Calculated maximum atomic spin moments for crystals that contain calcium

We have now calculated the maximum atomic spin moments for 15 crystals that contain calcium, using r2SCAN in VASP, and the results are collected in the table. All geometries come from an earlier relaxation with PBE+U. Unlike the other columns, the mean atomic mass comes straight from the formula rather than from the calculations.

```
crystal     structure  mean atomic mass (u)  max. spin moment of an atom (μB)
CaVSi2O7         Cmcm                    24                              1.05
CaV3O6            R3m                    29                              1.63
CaLa2VO6          R-3                    46                              0.95
CaCoC2O6          R-3                    22                              2.72
Ca2Fe2SiO7       P2_1                    28                              3.98
CaFeCuF6        P-31c                    30                              4.14
Ca3MnZnO6        R-3c                    31                              2.83
Ca2VPdO5          P-1                    35                              0.85
Ca2Tl2FeO6       Cmce                    58                              3.90
Ca2LiV3O9          C2                    26                              0.95
CaMn2Fe2O8       C2/m                    30                              4.06
Ca2Mn2O5         Pbam                    30                              3.67
Ca3ZnCrO6        R-3c                    30                              1.93
CaNi4O7          C2/c                    32                              1.75
CaLiCoF6           Cc                    24                              3.25
```

- None of the other crystals reaches the maximum atomic spin moment of CaFeCuF6, which is 4.14 μB, and none goes below that of Ca2VPdO5, which is 0.85 μB.
- Across these crystals, the mean atomic mass does not follow the maximum atomic spin moment in any obvious direction.
- The mean maximum atomic spin moment is 1.09 μB among the 5 crystals that contain vanadium and 3.22 μB among those that don't.